Crystals of space group P-62m, calculated density, formation energy and mean nearest-neighbour distance

For 14 crystals of space group P-62m, the density, formation energy and mean nearest-neighbour distance were calculated with r2SCAN using the unnamed plane-wave code. The results are given below. Unlike the other columns, the mean atomic mass follows directly from the formula.

| crystal | mean atomic mass (u) | density (g/cm³) | formation energy (eV/atom) | mean nearest-neighbour distance (Å) |
|---|---|---|---|---|
| Mg2Be9Ga | 16.62 | 2.5 | 0.3602 | 2.3041 |
| NaO | 19.49 | 2.7 | -1.1982 | 1.9337 |
| Ti6Si2B | 39.35 | 4.5 | -0.7055 | 2.4954 |
| TiCoSi | 44.96 | 5.9 | -0.7438 | 2.3976 |
| Ti6Si2Ge | 46.22 | 4.8 | -0.6954 | 2.5943 |
| Ti6Ga2B | 48.61 | 5.3 | -0.4966 | 2.5232 |
| NbN | 53.46 | 7.7 | -1.3393 | 2.0847 |
| Ti2Ge | 56.12 | 5.7 | -0.6821 | 2.6110 |
| TiGaNi | 58.76 | 7.2 | -0.5866 | 2.4827 |
| TaNb2N3 | 68.13 | 10.4 | -1.3388 | 2.2186 |
| TiRuGe | 73.86 | 8.2 | -0.6784 | 2.5306 |
| TiTaGe | 100.48 | 10.3 | -0.5272 | 2.6024 |
| LaInRh | 118.88 | 8.5 | -0.8116 | 2.9240 |
| Hf5TiTe6 | 142.16 | 10.2 | -0.7542 | 2.8643 |

At 10.4 g/cm³, the density of TaNb2N3 is the highest in the set. That of Mg2Be9Ga, 2.5 g/cm³, is the lowest. In most cases, a higher mean atomic mass goes with a higher density. LaInRh and TaNb2N3 run against this tendency: LaInRh has the higher mean atomic mass (118.88 u against 68.13 u), yet its density is lower (8.5 g/cm³ against 10.4 g/cm³). LaInRh is less dense than TaNb2N3 because its atoms occupy more room (23.25 Å³ against 10.84 Å³). This outweighs its heavier atoms. Ti6Ga2B and TiCoSi form a further exception: Ti6Ga2B has the higher mean atomic mass (48.61 u against 44.96 u), yet its density is lower than that of TiCoSi (5.3 g/cm³ against 5.9 g/cm³). For Ti6Ga2B the mean atomic mass is the higher, yet the density is the lower. This is explained by the volume per atom: 15.23 Å³ for Ti6Ga2B, compared with 12.71 Å³ for TiCoSi.